The basal-plane Drude plasma energy, elastic constant C12, longitudinal speed of sound and transverse speed of sound shown here for 9 crystals of space group P3m1 come from PBEsol calculations run in GPAW 26.7.0.

```
crystal,basal-plane Drude plasma energy (eV),C12 (GPa),longitudinal speed of sound (km/s),transverse speed of sound (km/s)
TiAl2Rh,3.9,67.8,6.049,3.3
WMoSiC,3.6,179.8,6.925,4.0
TiWN,5.3,128.4,6.402,3.6
TaSiC2,3.8,126.8,6.556,3.5
TaWN,6.8,190.8,5.231,2.5
ZrWN,4.8,108.8,5.957,3.3
TaNbMo,7.5,173.6,4.982,2.3
NbSiC2,3.9,128.4,8.001,4.2
WSiC2,3.8,139.4,6.716,3.6
```

Longitudinal speed of sound and basal-plane Drude plasma energy tend to move in opposite directions here: a higher basal-plane Drude plasma energy mostly comes with a lower longitudinal speed of sound. Against the tendency, NbSiC2 has a higher basal-plane Drude plasma energy than TaSiC2 (3.9 eV against 3.8 eV) and still a longitudinal speed of sound that is higher, 8.001 km/s against 6.556 km/s. Of all entries, TaNbMo has the highest basal-plane Drude plasma energy, at 7.5 eV, and WMoSiC the lowest, at 3.6 eV.